### Tabulated minimum direct gaps of crystals of space group R32

For 11 crystals of space group R32, the minimum direct gaps were calculated with HSE06 in VASP 6.6.1. The values are collected in the following table. Structural relaxation preceded these calculations and was performed with r2SCAN. The mean atomic mass requires no calculation, since it is determined by the formula alone.

| crystal | mean atomic mass (u) | minimum direct gap (eV) |
|---|---|---|
| SrTiBi2O6 | 64.9 | 1.64 |
| BaHfAl2O6 | 46.6 | 4.74 |
| SrAl2PbO6 | 44.5 | 0.90 |
| SrHfAl2O6 | 41.6 | 5.30 |
| ScInO3 | 41.6 | 4.73 |
| LaYSc2O6 | 41.4 | 5.64 |
| CaHfAl2O6 | 36.9 | 5.54 |
| Sc2PbB2O7 | 35.9 | 5.65 |
| MgHfAl2O6 | 35.3 | 5.45 |
| CaZrAl2O6 | 28.1 | 5.27 |
| SrSc2B2O7 | 25.9 | 6.11 |

The table shows a tendency for the minimum direct gap to be smaller in crystals whose mean atomic mass is higher. The trend does not hold for LaYSc2O6 and CaZrAl2O6. Although the mean atomic mass of LaYSc2O6 is higher, at 41.4 u compared with 28.1 u, its minimum direct gap is larger: 5.64 eV against 5.27 eV. Averaged over the 4 crystals that contain strontium, the minimum direct gap is 3.49 eV. For the remaining crystals the mean is 5.29 eV.